## Calculated ionisation energy and band gap for films with (11-20) faces

Each row of the table is one of 6 films with (11-20) faces, and the columns give the ionisation energy and band gap. These numbers were not measured but calculated, with PBE in VASP. The atomic positions and cell shapes come from an earlier relaxation with LDA.

```
crystal,crystal structure,film,ionisation energy (eV),band gap (eV)
MgGeO3(11-20),R-3,7.4 Å,7.0,2.80
Al2CO(11-20),P-6m2,3.4 Å,5.5,2.23
CdHgSeS(11-20),P3m1,8.4 Å,5.7,1.32
MgSnTeS(11-20),R3m,14.2 Å,4.5,0.97
YScAlN3(11-20),P3m1,7.9 Å,3.1,0.71
AlBAs2(11-20),R3m,12.8 Å,4.7,0.15
```

The ionisation energy spans a range from 3.1 eV for YScAlN3(11-20) up to 7.0 eV for MgGeO3(11-20). These are the lowest and highest values in the table. Comparing any two crystals in the table, the one with the higher ionisation energy will usually have the larger band gap too. This is a general pattern rather than a rule without exceptions. We can see an exception when we compare CdHgSeS(11-20) with Al2CO(11-20). CdHgSeS(11-20) has the higher ionisation energy (5.7 eV against 5.5 eV), and yet its band gap of 1.32 eV is smaller than the 2.23 eV of Al2CO(11-20). The 3 crystals that contain aluminium have a mean ionisation energy of 4.4 eV, while the rest have a mean of 5.7 eV.